**Computed maximum shift of a host atom, maximum atomic spin moment and gap between filled and empty levels for a set of arsenic vacancies**

For 8 arsenic vacancies, the maximum shift of a host atom, maximum atomic spin moment and gap between filled and empty levels were calculated with r2SCAN using VASP 6.6.1, and the results are collected in the following table.

```
crystal,crystal structure,defect,max. shift of a host atom (Å),max. spin moment of an atom (μB),gap between filled and empty levels (eV)
AlInAs2,R3m,"As vacancy (next to 3 Al and 1 In), cell of 27 atoms",1.0,0.056,0.000
ScAsO4,I4_1/amd,"As vacancy, cell of 35 atoms",1.7,0.405,1.336
AlAs,wurtzite,"As vacancy, cell of 47 atoms",0.3,0.146,0.322
Al2GaBAs4,Pm,"As vacancy (site 2 of 4), cell of 31 atoms",0.4,0.278,0.037
AlBAs2,I2_12_12_1,"As vacancy (site 3 of 3), cell of 31 atoms",0.5,0.187,0.000
AlGa2As3,Imm2,"As vacancy (next to 1 Al and 3 Ga), cell of 29 atoms",0.6,0.200,0.036
B2AsP,P-4m2,"As vacancy, cell of 31 atoms",0.1,0.109,0.000
BeSnAs2,I-42d,"As vacancy, cell of 31 atoms",0.5,0.129,0.032
```

In these crystals, a larger maximum atomic spin moment generally goes along with a larger gap between filled and empty levels. A counterexample is provided by the As vacancy in AlBAs2, whose maximum atomic spin moment of 0.187 μB is larger than the 0.129 μB of the As vacancy in BeSnAs2, while its gap between filled and empty levels of 0.000 eV is smaller than that of the As vacancy in BeSnAs2, which is 0.032 eV.